Calculations with PBE+D3(BJ) in SIESTA supply the band gaps of 8 crystals that contain indium, and the table collects the results. Before these calculations, the crystal structures had been relaxed with a different method, namely PBE. The mean atomic mass given in the table is not a result of the calculations but follows directly from the chemical formula.

| crystal | structure | band gap (eV) | mean atomic mass (u) |
|---|---|---|---|
| AlInO3 | R32 | 2.289 | 38 |
| AlGa2InO6 | Cm | 1.990 | 38 |
| GaInS3 | Cm | 0.987 | 56 |
| Ga2InN3 | Cm | 0.623 | 49 |
| LiInTe2 | P3m1 | 0.000 | 94 |
| GaIn2Sb2As | Cm | 0.000 | 103 |
| GaInAs2 | R3m | 0.000 | 84 |
| InAs | zinc blende | 0.000 | 95 |

A mean band gap of 0.000 eV is found for the 3 crystals that contain arsenic, against 1.178 eV for all the rest. A general trend links the two properties, in that a higher mean atomic mass usually comes with a smaller band gap. A counterexample is provided by GaInS3, whose mean atomic mass of 56 u is higher than the 49 u of Ga2InN3, while its band gap (0.987 eV) is nevertheless larger than the 0.623 eV of Ga2InN3.